# Computed Young's modulus, volume per atom, Poisson's ratio and Debye temperature for crystals that contain oxygen

The data set covers 8 crystals that contain oxygen. For each of them it gives the Young's modulus, volume per atom, Poisson's ratio and Debye temperature, calculated with PBEsol using Quantum ESPRESSO.

```
crystal            structure  Young's modulus (GPa)  volume per atom (Å³)  Poisson's ratio  elastic Debye temperature (K)
BaSiO3      cubic perovskite                    332                  10.9            0.224                          678.5
AlCuO2              P6_3/mmc                    217                   9.9            0.304                          623.2
Mg4SiSnO8              F-43m                    207                  10.4            0.283                          662.4
AlCu3Rh2O6              C2/m                    151                  11.0            0.364                          438.5
CaMgC2O6                 R-3                    118                  10.6            0.295                          599.7
LaYV2O8                I-4m2                    112                  14.0            0.350                          421.4
Na8SeO3                Pm-3m                     51                  17.0            0.276                          363.1
AlPO4                    I-4                     47                  15.5            0.104                          408.3
```

The largest volume per atom in the table belongs to Na8SeO3, at 17.0 Å³, and the smallest to AlCuO2, at 9.9 Å³. As a tendency, volume per atom drops as Debye temperature grows. Entries with a higher Debye temperature generally show a smaller volume per atom. For BaSiO3 and AlCuO2 the tendency is reversed: Debye temperature 678.5 K against 623.2 K, volume per atom 10.9 Å³ against 9.9 Å³, so BaSiO3 has the higher Debye temperature but the larger volume per atom.